### Table of minimum direct gaps for crystals that contain arsenic

The table lists minimum direct gaps for 8 crystals that contain arsenic, calculated with LDA in Quantum ESPRESSO. Before the calculations, each structure was relaxed using PBE. Mean atomic mass needs no calculation. The formula fixes it.

| crystal | structure | mean atomic mass (u) | minimum direct gap (eV) |
|---|---|---|---|
| LaAsO3 | P2_1/m | 52 | 2.6 |
| Al4AsP3 | R3m | 34 | 2.1 |
| AlAs | wurtzite | 51 | 1.5 |
| Na4VSbAs4 | I222 | 56 | 1.1 |
| Al2GaAs3 | Imm2 | 58 | 1.0 |
| AlGa2As2P | I-4m2 | 58 | 0.9 |
| Ga5As2P3 | R3m | 59 | 0.6 |
| AlInAs2 | P-4m2 | 73 | 0.3 |

The minimum direct gap ranges from 0.3 eV for AlInAs2 to 2.6 eV for LaAsO3. The minimum direct gap and the mean atomic mass tend to move in opposite directions across the table. The trend breaks for LaAsO3 and Al4AsP3. Although the minimum direct gap of LaAsO3 is larger, at 2.6 eV against 2.1 eV, its mean atomic mass of 52 u is higher than the 34 u of Al4AsP3. The 3 crystals that contain gallium have a mean minimum direct gap of 0.8 eV, the others one of 1.5 eV.